## Density and mean nearest-neighbour distance for a set of crystals of space group Pmm2

In VASP 6.6.1, we ran LAK calculations on 8 crystals of space group Pmm2. The table holds the resulting density and mean nearest-neighbour distance. The mean atomic mass follows from the formula of each crystal, so it is not a calculated result.

| crystal | density (g/cm³) | mean nearest-neighbour distance (Å) | mean atomic mass (u) |
|---|---|---|---|
| AlInSbP | 4.312 | 2.560 | 74 |
| MgZn3S4 | 3.460 | 2.373 | 44 |
| MgZn3Se4 | 4.548 | 2.503 | 67 |
| MgZn3Te4 | 4.856 | 2.709 | 91 |
| VWN2 | 11.375 | 2.132 | 66 |
| Ba2ScTaO6 | 6.833 | 2.169 | 60 |
| MgZn3O4 | 4.841 | 1.985 | 36 |
| TaNbN2 | 11.150 | 2.238 | 75 |

The mean nearest-neighbour distance ranges from 1.985 Å for MgZn3O4 to 2.709 Å for MgZn3Te4. On the whole, the mean nearest-neighbour distance rises with the mean atomic mass: where the mean atomic mass is higher, the mean nearest-neighbour distance is mostly larger too. One exception is VWN2, whose mean atomic mass of 66 u is higher than the 44 u of MgZn3S4, whilst its mean nearest-neighbour distance, 2.132 Å, is smaller than 2.373 Å.